# Crystals of space group R-3m and their calculated shear modulus, elastic constant C13 and elastic constant C11

Listed below are shear modulus, elastic constant C13 and elastic constant C11 for 6 crystals of space group R-3m. None of the values is measured, since all come from PBEsol calculations in the unnamed plane-wave code.

| crystal | shear modulus (GPa) | C13 (GPa) | C11 (GPa) |
|---|---|---|---|
| ZnBe6Ni | 79.5 | 39.3 | 311 |
| InAgO2 | 31.7 | 90.4 | 171 |
| AmRbO2F2 | 24.9 | 28.4 | 102 |
| KLuTe2 | 19.5 | 18.8 | 62 |
| KGdTe2 | 17.2 | 18.7 | 56 |
| KDyTe2 | 15.6 | 19.4 | 50 |

The ranking by elastic constant C11 and the ranking by shear modulus coincide for every crystal in the table. The 3 crystals that contain potassium have a mean elastic constant C11 of 56 GPa. The remaining crystals average 195 GPa.